Using VASP 6.6.1 with PBE, I obtained volume per atom and density of states near the Fermi level for 9 crystals of space group P6/mmm. These are listed in the table. I did not calculate the mean atomic mass. It is taken from the formula of each crystal.

| crystal | mean atomic mass (u) | volume per atom (Å³) | DOS within 0.2 eV of the Fermi level (states/eV per atom) |
|---|---|---|---|
| ZrCo3P2 | 55.0 | 12.5 | 0.88 |
| FeSi | 42.0 | 13.0 | 0.71 |
| FeGe | 64.2 | 14.4 | 0.79 |
| NaPt3C | 124.0 | 15.0 | 0.22 |
| HfGa2 | 106.0 | 17.5 | 0.38 |
| CaZn5 | 61.2 | 17.9 | 0.36 |
| FeSn | 87.3 | 18.0 | 0.80 |
| NaAu5 | 168.0 | 21.1 | 0.21 |
| KAu5 | 170.7 | 22.1 | 0.23 |

Of all the crystals, ZrCo3P2 has the highest density of states near the Fermi level, at 0.88 states/eV per atom, and NaAu5 has the lowest, at 0.21 states/eV per atom. On the whole, a higher density of states near the Fermi level goes with a lower mean atomic mass in this table. This does not hold for FeSn and FeSi. Although FeSn has the higher density of states near the Fermi level (0.80 states/eV per atom against 0.71 states/eV per atom), its mean atomic mass of 87.3 u is higher than that of FeSi, 42.0 u.